**Calculated longitudinal speed of sound, lattice parameter a and maximum zone-centre phonon frequency without LO shift across crystals of space group Pmmm that contain niobium**

The values of longitudinal speed of sound, lattice parameter a and maximum zone-centre phonon frequency without LO shift in the table come from PET-OMAD-S calculations in UPET on 13 crystals of space group Pmmm that contain niobium.

| crystal | longitudinal speed of sound (km/s) | a (Å) | max. phonon at Γ, no LO shift (cm⁻¹) |
|---|---|---|---|
| TiTaNb2 | 4.1 | 3.27 | 217.13 |
| TaNbW2 | 4.4 | 3.20 | 249.90 |
| Hf2TaNbSi4 | 4.9 | 3.64 | 369.94 |
| NbPtSi2 | 5.3 | 3.38 | 349.18 |
| HfTi2NbSi4 | 5.4 | 3.59 | 384.07 |
| TiNbSiGe | 5.8 | 3.55 | 375.52 |
| Ti2TaNbSi4 | 5.8 | 3.52 | 395.26 |
| ZrNbSi2 | 6.0 | 3.67 | 397.83 |
| Ta3NbC4 | 6.2 | 3.14 | 661.24 |
| TiNbAl12W2 | 6.5 | 3.76 | 373.08 |
| Ti2NbVSi4 | 6.5 | 3.46 | 409.19 |
| Nb3Al5 | 6.6 | 3.77 | 358.03 |
| YNbB4 | 8.6 | 3.14 | 815.48 |

The table places YNbB4 at the top in longitudinal speed of sound, with 8.6 km/s, and TiTaNb2 at the bottom, with 4.1 km/s. Crystals with a higher longitudinal speed of sound mostly have a higher maximum zone-centre phonon frequency without LO shift as well. One exception involves Nb3Al5 and Ti2TaNbSi4. The longitudinal speed of sound of Nb3Al5 is higher (6.6 km/s against 5.8 km/s), but its maximum zone-centre phonon frequency without LO shift is lower (358.03 cm⁻¹ against 395.26 cm⁻¹). The 5 crystals that contain tantalum have a mean longitudinal speed of sound of 5.1 km/s, the others one of 6.3 km/s.